# Calculated density of states near the Fermi level and density for crystals of two elements

The table below lists 8 crystals of two elements with their density of states near the Fermi level and density. All of these values come from RPBE calculations run in ABINIT 10.8.3.

```
crystal,structure,DOS within 0.2 eV of the Fermi level (states/eV per atom),density (g/cm³)
TiAl,WC type,1.30,3.632
NbB2,P6/mmm,0.35,6.739
RhTe2,CdI2 type,0.60,7.571
NbN,WC type,0.11,8.007
ZrRu,CsCl type,0.30,8.956
ZrIr3,Cu3Au type,0.72,17.412
NbIr3,Cu3Au type,0.40,18.232
HfIr3,Cu3Au type,0.73,19.854
```

If you look for a relation between the density and the density of states near the Fermi level here, you won't find a clear one. If you scan the density column, the top value belongs to HfIr3 with 19.854 g/cm³ and the bottom value to TiAl with 3.632 g/cm³. Averaged over the 3 crystals that contain iridium, the density is 18.499 g/cm³. Over the remaining crystals it is 6.981 g/cm³. As a rule, RPBE gives slightly larger volumes than measured, and therefore slightly lower densities.